The table lists the volume per atom and formation energy of 9 crystals of space group Pm, calculated with MACE-MPA-0 in MACE 0.3.16.

\begin{tabular}{lrr}
\hline
crystal & volume per atom (Å³) & formation energy (eV/atom) \\
\hline
Si6GeC & 17.9 & 0.19 \\
Ge4BiSb3Te10 & 32.8 & -0.11 \\
In4Te2SeS & 31.3 & -0.37 \\
Ta2NbV2CrC4 & 11.4 & -0.46 \\
Pt3IrSi4 & 15.0 & -0.71 \\
ScAl2InN4 & 12.7 & -1.09 \\
CaCdBi4O12 & 15.0 & -1.19 \\
CuSiH2O4 & 8.0 & -1.60 \\
MgZn3Sn2O8 & 12.0 & -1.82 \\
\hline
\end{tabular}

Si6GeC has the highest formation energy in the table (0.19 eV/atom), and MgZn3Sn2O8 has the lowest formation energy (−1.82 eV/atom). In most cases, the volume per atom is larger where the formation energy is higher.

One case against the trend: for Ta2NbV2CrC4 the formation energy is −0.46 eV/atom and the volume per atom is 11.4 Å³, for CaCdBi4O12 the formation energy is −1.19 eV/atom and the volume per atom is 15.0 Å³. The higher formation energy here comes with the smaller volume per atom. Of the listed crystals, 3 contain oxygen. Their mean formation energy is −1.54 eV/atom, against −0.42 eV/atom for the remainder.